**Calculated mean nearest-neighbour distance and density for crystals of three elements**

We calculated the mean nearest-neighbour distance and density of 12 crystals of three elements with SevenNet-0. The runs were done in SevenNet. The table below collects the results. The calculations do not produce the mean atomic mass. We obtain it from the formula of each crystal.

<table>
<tr><th>crystal</th><th>mean atomic mass (u)</th><th>mean nearest-neighbour distance (Å)</th><th>density (g/cm³)</th></tr>
<tr><td>Zr2Hf3N5 (R-3m)</td><td>78.80</td><td>2.26</td><td>11.0</td></tr>
<tr><td>Cu3Ag9Sn4 (Pm)</td><td>102.27</td><td>2.84</td><td>9.3</td></tr>
<tr><td>In4Ni3Sn (P4mm)</td><td>94.26</td><td>2.78</td><td>8.4</td></tr>
<tr><td>TiTaC2 (R3m)</td><td>63.21</td><td>2.07</td><td>7.6</td></tr>
<tr><td>BaRh2P2 (I4/mmm)</td><td>81.02</td><td>2.58</td><td>6.5</td></tr>
<tr><td>TiGeO4 (P2_1/c)</td><td>30.75</td><td>1.92</td><td>5.0</td></tr>
<tr><td>SrTiO3 (cubic perovskite)</td><td>36.70</td><td>2.14</td><td>5.0</td></tr>
<tr><td>Sc2AlN3 (I4/mmm)</td><td>26.49</td><td>2.09</td><td>4.2</td></tr>
<tr><td>MgTiO3 (I4/mcm)</td><td>24.03</td><td>2.00</td><td>3.7</td></tr>
<tr><td>MgAl2O4 (R3m)</td><td>20.32</td><td>1.88</td><td>3.5</td></tr>
<tr><td>Na3Li3Sb2 (P3m1)</td><td>41.66</td><td>2.94</td><td>2.8</td></tr>
<tr><td>TiSiO4 (P2_1)</td><td>23.32</td><td>1.71</td><td>2.1</td></tr>
</table>

The mean nearest-neighbour distance reaches its maximum of 2.94 Å for Na3Li3Sb2. Its minimum, 1.71 Å, belongs to TiSiO4. We observe a positive trend between the mean nearest-neighbour distance and the mean atomic mass. Exceptions may occur. Na3Li3Sb2 and BaRh2P2 run against this trend. Na3Li3Sb2 has the larger mean nearest-neighbour distance (2.94 Å against 2.58 Å). Yet its mean atomic mass is lower (41.66 u against 81.02 u).